Silicon-doped crystals and their change in volume per atom and substitution energy

The table lists the change in volume per atom and substitution energy of 10 silicon-doped crystals. All values were calculated with PET-MAD-S 1.6 in UPET.

```json
[
  {"crystal": "Al2GaBP4", "crystal structure": "Pmm2", "defect": "Si-doped, cell of 32 atoms", "change in volume (%)": 2.1, "substitution energy (eV)": -0.99},
  {"crystal": "Al2InBSb4", "crystal structure": "R3m", "defect": "Si-doped, cell of 32 atoms", "change in volume (%)": 2.1, "substitution energy (eV)": -1.42},
  {"crystal": "Ga3AlAs4", "crystal structure": "Pmm2", "defect": "Si-doped, cell of 32 atoms", "change in volume (%)": -0.3, "substitution energy (eV)": 0.79},
  {"crystal": "Hf2Ge", "crystal structure": "I4/mcm", "defect": "Si-doped, cell of 24 atoms", "change in volume (%)": -0.3, "substitution energy (eV)": -0.23},
  {"crystal": "AlNi", "crystal structure": "CsCl type", "defect": "Si-doped, cell of 32 atoms", "change in volume (%)": -0.5, "substitution energy (eV)": 0.52},
  {"crystal": "NbAl3", "crystal structure": "I4/mmm", "defect": "Si-doped, cell of 36 atoms", "change in volume (%)": -0.5, "substitution energy (eV)": 0.25},
  {"crystal": "AlCuSe2", "crystal structure": "I-42d", "defect": "Si-doped, cell of 32 atoms", "change in volume (%)": -0.5, "substitution energy (eV)": 2.22},
  {"crystal": "VAl3", "crystal structure": "I4/mmm", "defect": "Si-doped, cell of 36 atoms", "change in volume (%)": -0.5, "substitution energy (eV)": 0.21},
  {"crystal": "AlCuGe2P4", "crystal structure": "I-4", "defect": "Si-doped, cell of 32 atoms", "change in volume (%)": -0.7, "substitution energy (eV)": 1.17},
  {"crystal": "NaGe3P3", "crystal structure": "Pmc2_1", "defect": "Si-doped, cell of 28 atoms", "change in volume (%)": -1.3, "substitution energy (eV)": 1.33}
]
```

Crystals with a larger change in volume per atom mostly have a lower substitution energy. Si-doped Ga3AlAs4 and Si-doped VAl3 go against this tendency. The change in volume per atom of Si-doped Ga3AlAs4 is larger (-0.3 % against -0.5 %), yet its substitution energy is higher (0.79 eV against 0.21 eV). Si-doped AlCuSe2 has the highest substitution energy, at 2.22 eV, and Si-doped Al2InBSb4 the lowest, at -1.42 eV. We consider neutral defects only. The energies assume that atoms are exchanged with the pure elements.